**Status of the maximum gap near the Fermi level and maximum atomic spin moment calculations for point defects in crystals that contain magnesium**

The table below lists the maximum gap near the Fermi level and maximum atomic spin moment I have calculated so far for 6 point defects in crystals that contain magnesium, using vdW-DF2 in SIESTA. Before these calculations, the structures had been relaxed with r2SCAN.

| crystal | crystal structure | defect | max. gap near the Fermi level (eV) | max. spin moment of an atom (μB) |
|---|---|---|---|---|
| Mg5ZnO6 | C2/m | N-doped, cell of 24 atoms | 2.971 | 0.536 |
| CaMgF4 | P4/mmm | Ag-doped, cell of 24 atoms | 4.792 | 0.563 |
| MgCdS2 | P3m1 | P-doped, cell of 36 atoms | 1.378 | 0.591 |
| MgScGaO4 | Imma | Mg vacancy, cell of 27 atoms | 2.574 | 0.497 |
| MgCdSn2O6 | R3 | V-doped, cell of 40 atoms | 1.857 | 0.899 |
| MgSiAs2 | I-42d | Ge-doped, cell of 32 atoms | 1.081 | 0.465 |

Among these results, Ge-doped MgSiAs2 has the smallest maximum gap near the Fermi level (1.081 eV) and Ag-doped CaMgF4 the largest maximum gap near the Fermi level (4.792 eV). Knowing the maximum atomic spin moment of a crystal here tells me little about its maximum gap near the Fermi level.